Each row gives the effective electron mass, density, mean nearest-neighbour distance and minimum direct gap of one of 7 crystals of space group P1, as calculated with PBE in VASP.

```
crystal       electron mass (mₑ)  density (g/cm³)  mean nearest-neighbour distance (Å)  minimum direct gap (eV)
Ga4In4As3P5                0.029              4.7                                 2.47                    0.296
Al5GaSb2As4                0.083              4.0                                 2.52                    0.847
Mg4SiGe2SnN8               0.256              4.2                                 1.90                    2.466
HfZn4Si2GeN8               0.300              6.1                                 1.87                    2.725
Mg4Zr2SiSnN8               0.428              4.2                                 1.98                    2.643
Li3TaTe4O12                1.528              5.1                                 1.91                    3.182
Al5InWO12                  2.922              5.5                                 1.90                    3.015
```

Density ranges from 4.0 g/cm³ for Al5GaSb2As4 to 6.1 g/cm³ for HfZn4Si2GeN8. Where the density is higher, the mean nearest-neighbour distance is mostly smaller. Ga4In4As3P5 and Mg4SiGe2SnN8 do not fit. The density is higher for Ga4In4As3P5 (4.7 g/cm³ against 4.2 g/cm³), while the mean nearest-neighbour distance of Ga4In4As3P5 is larger (2.47 Å against 1.90 Å). Densities from PBE are usually slightly too low, because its volumes are slightly larger than measured.